The minimum direct gaps given below for 12 crystals that contain sulfur come from calculations with LDA in VASP 6.6.1. The crystal structures had been relaxed beforehand with r2SCAN. The mean atomic mass is not a result of the calculations but follows directly from the formula.

```
crystal       structure  minimum direct gap (eV)  mean atomic mass (u)
SnPb4Te2S3         I4mm                    0.169                129.89
Ba2MgSO6          Fm-3m                    1.366                 42.70
Ge2BiSbS5            Cm                    0.447                 70.70
ZrS2             Pca2_1                    1.092                 51.78
CdS            wurtzite                    0.902                 72.23
Ag2S3              Fdd2                    0.768                 62.38
ZnS              P6_3mc                    1.951                 48.72
Cd2SeS             P3m1                    0.491                 83.96
Mg2SeS             P3m1                    2.637                 39.91
ZnCu2GeSe2S2     Pmn2_1                    0.229                 60.90
Pb2SeS             R-3m                    0.264                131.36
CdS              P6_3mc                    0.870                 72.23
```

The minimum direct gap and the mean atomic mass broadly move in opposite directions: a larger minimum direct gap usually comes with a lower mean atomic mass. A counterexample is CdS (wurtzite), whose minimum direct gap (0.902 eV) is larger than that of ZnCu2GeSe2S2 (0.229 eV) but whose mean atomic mass (72.23 u) is higher than the value for ZnCu2GeSe2S2 (60.90 u). Across the table, the minimum direct gap ranges from 0.169 eV for SnPb4Te2S3 to 2.637 eV for Mg2SeS.